### Table of transverse speed of sound, maximum zone-centre phonon frequency without LO shift and minimum optical phonon frequency for crystals of four elements

The table lists the transverse speed of sound, maximum zone-centre phonon frequency without LO shift and minimum optical phonon frequency of 10 crystals of four elements. All values were calculated with SevenNet-l3i5 in SevenNet.

| crystal | transverse speed of sound (km/s) | max. phonon at Γ, no LO shift (cm⁻¹) | min. optical phonon at Γ (cm⁻¹) |
|---|---|---|---|
| Hf2NbMoN4 (I-4m2) | 2.498 | 563 | 70 |
| Na3CaLaSe4 (P-43m) | 1.793 | 233 | 52 |
| CsLiTa2O6 (P4/mmm) | 3.603 | 798 | -218 |
| Zr2HfNb2N5 (I4mm) | 3.400 | 513 | 72 |
| TiTaVC3 (Imm2) | 4.456 | 685 | 123 |
| Zn4CdTe4Se (R3m) | 1.802 | 193 | 25 |
| Sc4AlGaN6 (C2/m) | 4.466 | 714 | 92 |
| MgZnCd2Te4 (P3m1) | 1.583 | 232 | 24 |
| ZrHfWN3 (P3m1) | 2.438 | 509 | 83 |
| CdPb5Se2S4 (C2/m) | 1.679 | 219 | -26 |

- Crystals with a higher maximum zone-centre phonon frequency without LO shift mostly have a higher transverse speed of sound as well.
- MgZnCd2Te4 does not fit this pattern when set beside Zn4CdTe4Se. Its maximum zone-centre phonon frequency without LO shift is higher, 232 cm⁻¹ against 193 cm⁻¹. Its transverse speed of sound is lower, 1.583 km/s against 1.802 km/s.
- The 3 crystals that contain cadmium have a mean transverse speed of sound of 1.688 km/s. The others have a mean of 3.236 km/s.
- No crystal in the table exceeds the transverse speed of sound of Sc4AlGaN6, which is 4.466 km/s. None falls below that of MgZnCd2Te4, which is 1.583 km/s.

In the table, a minus sign marks a frequency as imaginary. Any imaginary frequency means the structure is not stable as given. Calculations of this kind leave open whether each crystal can be made. Some of the crystals exist only on paper.